# Computed formation energy and elastic constant C13 of crystals of two elements

All values in the table below are results of calculations with r2SCAN+rVV10 in the unnamed code. They give the formation energy and elastic constant C13 of 10 crystals of two elements.

| crystal | structure | formation energy (eV/atom) | C13 (GPa) |
|---|---|---|---|
| Bi5Sb3 | R3m | -0.002 | 24 |
| WTe2 | P6_3/mmc | -0.083 | 11 |
| MoTe2 | P6_3/mmc | -0.306 | 11 |
| InTe | P6_3/mmc | -0.438 | 10 |
| MoSe2 | P6_3/mmc | -0.756 | 11 |
| In2S3 | R-3c | -0.833 | 58 |
| CdI2 | R-3m | -0.980 | 8 |
| BN | R3m | -1.410 | -1 |
| Al2O3 | R-3 | -3.291 | 80 |
| Al2O3 | R-3c | -3.375 | 123 |

For the crystals in the table, the formation energy does not follow the elastic constant C13 in any evident way. With respect to the elastic constant C13, the extremes are Al2O3 (R-3c) at 123 GPa and BN at -1 GPa.